The table holds 7 crystals of space group C222. It lists their band gaps. GPAW was used to compute these with PBE0@PBE. A separate relaxation with PBE gave the crystal structures. The mean atomic mass does not come from the calculations. The formula fixes it.

| crystal | band gap (eV) | mean atomic mass (u) |
|---|---|---|
| ZrSi2O6 | 7.5 | 27 |
| Y2TaNbO8 | 4.7 | 48 |
| AlGa2P3 | 2.9 | 43 |
| AlGa2As3 | 1.9 | 65 |
| HfSi2O6 | 7.4 | 37 |
| Hf2SiGeO8 | 5.7 | 49 |
| Si2SnO6 | 5.8 | 30 |

- The largest band gap belongs to ZrSi2O6, with 7.5 eV. The smallest belongs to AlGa2As3, with 1.9 eV.
- The mean atomic mass mostly falls as the band gap grows. A few crystals may break this pattern.
- Compare Hf2SiGeO8 with AlGa2P3. The band gap is larger for Hf2SiGeO8, at 5.7 eV against 2.9 eV. The mean atomic mass of Hf2SiGeO8, 49 u, is nevertheless higher than that of AlGa2P3, 43 u.
- 4 crystals contain silicon. Their mean band gap is 6.6 eV. The mean for the others is 3.2 eV.
- Hf2SiGeO8 and Si2SnO6 have nearly the same band gap, 5.7 eV and 5.8 eV. Their mean atomic mass differs clearly, 49 u against 30 u.